Calculated values of Debye temperature and mean nearest-neighbour distance are given below for 8 crystals of two elements. All calculations used vdW-DF-cx and were run in SIESTA 5.4.2.

```
crystal               elastic Debye temperature (K)  mean nearest-neighbour distance (Å)
TiO2 (rutile)                                 727.6                               1.9511
ZnO (zinc blende)                             405.0                               1.9864
VGa (P4/mmm)                                  399.7                               2.6380
GeTe (R3m)                                    273.4                               2.8724
MgSe (zinc blende)                            245.4                               2.6006
Mg2Pb (antifluorite)                          244.2                               2.9843
NaBr (rock salt)                              215.7                               3.0004
CdTe (zinc blende)                            148.7                               2.8121
```

Crystals whose Debye temperature is higher mostly show a smaller mean nearest-neighbour distance. Compare Mg2Pb with CdTe: Debye temperature 244.2 K against 148.7 K, mean nearest-neighbour distance 2.9843 Å against 2.8121 Å. Here the higher Debye temperature comes with a larger mean nearest-neighbour distance, contrary to the tendency. ZnO and VGa are almost level on Debye temperature, at 405.0 K and 399.7 K, yet the mean nearest-neighbour distance is 1.9864 Å for the one and 2.6380 Å for the other.